**Results for crystals of three elements: mean nearest-neighbour distance and density**

Using GPAW 26.7.0 with r2SCAN+D3(BJ), we computed the mean nearest-neighbour distance and density of 18 crystals of three elements. The table gives the values. Unlike the other columns, the mean atomic mass followed directly from the formula.

```
crystal	structure	mean atomic mass (u)	mean nearest-neighbour distance (Å)	density (g/cm³)
Zn2PBr	P3m1	60.41	2.3492	4.326
RbCdF3	cubic perovskite	50.97	2.3828	4.965
ScGaTe3	P3m1	99.50	2.7441	5.220
Zr2TeSe3	P3m1	91.16	2.7385	5.645
As4SeS	Pc	68.45	2.3524	5.165
GaInS2	P-3m1	62.17	2.4307	4.327
MgBe7C4	P-43m	11.29	1.9150	2.492
InBN2	Pmm2	38.41	1.6133	4.776
CdPbTe2	R3m	143.70	2.8723	6.298
CuAg3Cl4	P-43m	66.12	2.4122	4.518
Zr2Hf3S10	C2/m	69.23	2.5445	5.124
In2TeSe	P-3m1	109.05	2.7338	5.585
InPS4	I222	45.67	2.1342	2.997
LiBeAs	P4/nmm	30.29	2.4152	3.556
GaAlAs2	P-4m2	61.64	2.4470	4.526
AlPS4	I222	31.03	2.0910	2.131
B4PN3	P-43m	14.53	1.6599	3.320
Mg2SeS	P3m1	39.91	2.4716	2.752
```

The mean nearest-neighbour distance was largest for CdPbTe2 (2.8723 Å) and smallest for InBN2 (1.6133 Å). As a tendency, a higher mean atomic mass went with a larger mean nearest-neighbour distance in this table. The trend did not hold for As4SeS and Mg2SeS: As4SeS had the higher mean atomic mass (68.45 u, against 39.91 u for Mg2SeS), but its mean nearest-neighbour distance, 2.3524 Å, was smaller than that of Mg2SeS, 2.4716 Å.